### Calculated longitudinal speed of sound, minimum optical phonon frequency, bulk modulus and elastic constant C44 for crystals of two elements

Calculated values only: longitudinal speed of sound, minimum optical phonon frequency, bulk modulus and elastic constant C44 of 10 crystals of two elements, obtained with SevenNet at the SevenNet-l3i5 level.

```
crystal    structure  longitudinal speed of sound (km/s)  min. optical phonon at Γ (cm⁻¹)  bulk modulus (GPa)  C44 (GPa)
WN          wurtzite                                5.33                               37                 293         34
CdS         wurtzite                                4.00                               40                  53         13
Cu7Au          P-6m2                                4.34                               69                 155         33
Nb2W3           R-3m                                4.71                               94                 247         60
NbZn2    cubic Laves                                5.21                               98                 147         51
Hf8C5           R-3m                                4.79                              105                 166         80
CuRu3         P4/mmm                                6.04                              106                 291        143
CoCu7          P-6m2                                5.35                              110                 185         48
CoRh         WC type                                5.14                              138                 184         68
AlNi7         I4/mmm                                5.94                              141                 194        111
```

Between WN (37 cm⁻¹) and AlNi7 (141 cm⁻¹) lies the whole spread of minimum optical phonon frequency in this table. Crystals with a higher elastic constant C44 mostly have a higher minimum optical phonon frequency as well, though not in every case. Not every pair fits. Nb2W3 has 60 GPa for the elastic constant C44 and CoCu7 has 48 GPa, but the minimum optical phonon frequency of Nb2W3 (94 cm⁻¹) is lower than that of CoCu7 (110 cm⁻¹).